# Computed values of mean nearest-neighbour distance and band gap for crystals of space group I-42d

For 12 crystals of space group I-42d, the mean nearest-neighbour distance and band gap given below were calculated with LDA, using VASP 6.6.1. Unlike the other columns, the mean atomic mass is obtained directly from the formula and not from the calculations.

| crystal | mean nearest-neighbour distance (Å) | band gap (eV) | mean atomic mass (u) |
|---|---|---|---|
| CdGeAs2 | 2.479 | 0.00 | 83.72 |
| BeSnAs2 | 2.332 | 0.56 | 69.39 |
| ZnSiAs2 | 2.372 | 0.99 | 60.83 |
| CuBSe2 | 2.136 | 1.34 | 58.07 |
| ZnGeP2 | 2.321 | 1.02 | 49.99 |
| Ga2SiS | 2.368 | 1.30 | 49.90 |
| Si2PbN4 | 1.795 | 1.03 | 45.63 |
| CuBS2 | 2.001 | 1.64 | 34.62 |
| MgZnO2 | 1.923 | 2.11 | 30.42 |
| BeGeN2 | 1.783 | 3.11 | 27.41 |
| BeSiN2 | 1.742 | 3.46 | 16.28 |
| BeCN2 | 1.528 | 3.75 | 12.26 |

CdGeAs2 has the largest mean nearest-neighbour distance in the table, 2.479 Å. The smallest value, 1.528 Å, belongs to BeCN2. The table shows a tendency for the mean atomic mass to rise with the mean nearest-neighbour distance. Ga2SiS and CuBSe2 are one exception. Ga2SiS has the larger mean nearest-neighbour distance of the two, 2.368 Å compared with 2.136 Å, while its mean atomic mass, 49.90 u, is lower than that of CuBSe2, 58.07 u.